**Crystals that contain hydrogen: effective hole mass and minimum direct gap**

With revPBE+D3(BJ) in CP2K 2026.2, the effective hole mass and minimum direct gap were calculated for 6 crystals that contain hydrogen. The table collects the results. All structures were first relaxed with PBEsol, and these relaxed structures were used here. The column for mean atomic mass comes straight from the formula of each crystal, not from the calculations.

```
crystal             hole mass (mₑ)  minimum direct gap (eV)  mean atomic mass (u)
Sr3MgHF7 (Amm2)              2.784                      5.0                  35.1
Mg3H2Cl4 (I4/mmm)            1.210                      3.9                  24.1
Sr3ZnHF7 (Amm2)              2.421                      3.1                  38.5
Ba8As4H2O (I4/mmm)           0.315                      0.7                  94.4
Ba8P4H2O (I4/mmm)            0.333                      0.7                  82.7
Li4HN (I4_1/a)               2.545                      2.6                   7.1
```

- Crystals with a larger minimum direct gap mostly have a larger effective hole mass as well, though the rule does not hold for every pair.
- For Mg3H2Cl4 and Li4HN the tendency is reversed: minimum direct gap 3.9 eV against 2.6 eV, effective hole mass 1.210 mₑ against 2.545 mₑ, so Mg3H2Cl4 has the larger minimum direct gap but the smaller effective hole mass.
- At the top end of the effective hole mass range stands Sr3MgHF7 with 2.784 mₑ. The bottom end is Ba8As4H2O with 0.315 mₑ.